Results for crystals of space group P4/mmm: degree of spin polarisation near the Fermi level and density of states near the Fermi level

This table gives the degree of spin polarisation near the Fermi level and density of states near the Fermi level of 9 crystals of space group P4/mmm. The values are results of calculations with LDA in SIESTA 5.4.2.

| crystal | degree of spin polarisation (%) | DOS within 0.2 eV of the Fermi level (states/eV per atom) |
|---|---|---|
| VMnZn6 | 3.7 | 0.414 |
| Mn6NiPt | 7.5 | 1.361 |
| ScCrGa2 | 12.1 | 0.762 |
| Mn6GaSnC2 | 37.8 | 0.788 |
| CaFeO2 | 54.6 | 0.435 |
| NbFePb2O6 | 55.8 | 0.329 |
| Ca2NbFeO6 | 59.3 | 0.285 |
| NbFeSn2O6 | 63.5 | 0.338 |
| MgCo3O4 | 72.0 | 1.437 |

Knowing the density of states near the Fermi level of a crystal in this table does not tell us much about its degree of spin polarisation near the Fermi level. The density of states near the Fermi level spans a range from 0.285 states/eV per atom for Ca2NbFeO6 to 1.437 states/eV per atom for MgCo3O4.